The table collects the calculated elastic constant C33, mean nearest-neighbour distance and elastic constant C13 of 8 crystals of space group R-3m, obtained with PBE as implemented in Quantum ESPRESSO.

| crystal | C33 (GPa) | mean nearest-neighbour distance (Å) | C13 (GPa) |
|---|---|---|---|
| Sr2N | 42.42 | 2.611 | 4.27 |
| Cs2Rb2PCl | 9.18 | 3.470 | 5.07 |
| Ca2N | 53.34 | 2.429 | 5.77 |
| GaP | 174.00 | 2.311 | 24.93 |
| LiYF4 | 52.77 | 2.252 | 26.31 |
| ZnPbS2 | 112.92 | 2.701 | 49.02 |
| ZrHf | 173.37 | 3.187 | 57.68 |
| AuPt | 262.80 | 2.849 | 149.34 |

The highest elastic constant C13 in the table is found for AuPt (149.34 GPa), and the lowest elastic constant C13 for Sr2N (4.27 GPa). In most cases, the elastic constant C33 is higher where the elastic constant C13 is higher. Counter to the trend, ZnPbS2 shows an elastic constant C33 of 112.92 GPa, which is lower than the 174.00 GPa found for GaP, even though ZnPbS2 has the higher elastic constant C13 (49.02 GPa against 24.93 GPa).